This table covers 15 crystals that contain zinc. The columns give elastic constants C11, calculated with MACE-MPA-0+D3(BJ) in MACE 0.3.16. Unlike the other values, the mean atomic mass is fixed by the formula.

| crystal | C11 (GPa) | mean atomic mass (u) |
|---|---|---|
| MgZnCd2Te4 (P3m1) | 59.8 | 103.11 |
| CsZnCl3 (cubic perovskite) | 63.7 | 60.93 |
| Cs2Zn3TeN2 (P6/mmm) | 65.7 | 77.20 |
| MgZn3CdTe5 (R3m) | 72.9 | 97.09 |
| MgZn3CdSe5 (R3m) | 88.3 | 72.77 |
| ZnHgS2 (P3m1) | 89.7 | 82.52 |
| ZnPb3O4 (P4mm) | 90.3 | 93.87 |
| Zn4TeSe3 (R3m) | 95.8 | 78.25 |
| MgZn3CdS5 (R3m) | 107.8 | 49.32 |
| MgZn3CdO5 (R3m) | 176.9 | 41.28 |
| ScZnAlO4 (R3m) | 202.3 | 28.76 |
| Zn2GaIn3O8 (R-3m) | 231.7 | 48.07 |
| CaZn3O4 (R-3m) | 242.7 | 37.53 |
| Mg4Zn3O7 (R-3m) | 306.6 | 28.95 |
| Mg3Zn2O5 (R-3m) | 309.9 | 28.37 |

Crystals with a higher elastic constant C11 mostly have a lower mean atomic mass. ZnPb3O4 does not follow this. Its elastic constant C11 is higher than that of CsZnCl3, 90.3 GPa against 63.7 GPa. Yet its mean atomic mass is higher: 93.87 u against 60.93 u. 7 crystals contain oxygen. Their mean elastic constant C11 is 222.9 GPa. For the others it is 80.5 GPa. The calculations say nothing about whether each crystal can be made. Some of them exist only on paper.